## Crystals of the CsCl type: calculated Fermi velocity and density of states near the Fermi level

The table lists the Fermi velocity and density of states near the Fermi level of 6 crystals of the CsCl type, calculated with revPBE in PySCF. Before these calculations, all structures had been relaxed with PBE. The mean atomic mass requires no calculation beyond the formula itself.

```
crystal  mean Fermi velocity (×10⁵ m/s)  mean atomic mass (u)  DOS within 0.2 eV of the Fermi level (states/eV per atom)
BaCu                                5.3                100.44                                                        0.9
ZnAl                               17.0                 46.18                                                        0.4
AgPb                               11.4                157.53                                                        0.4
AlRu                                5.5                 64.03                                                        0.8
TiRu                                6.7                 74.47                                                        0.3
TiNi                                3.3                 53.28                                                        1.4
```

Of all entries, TiNi has the highest density of states near the Fermi level, 1.4 states/eV per atom, and TiRu the lowest, 0.3 states/eV per atom. In this table, the density of states near the Fermi level tends to fall as the Fermi velocity rises. Compare ZnAl and TiRu: the Fermi velocity is 17.0 ×10⁵ m/s for ZnAl and 6.7 ×10⁵ m/s for TiRu, yet the density of states near the Fermi level of ZnAl, 0.4 states/eV per atom, is higher than that of TiRu, 0.3 states/eV per atom.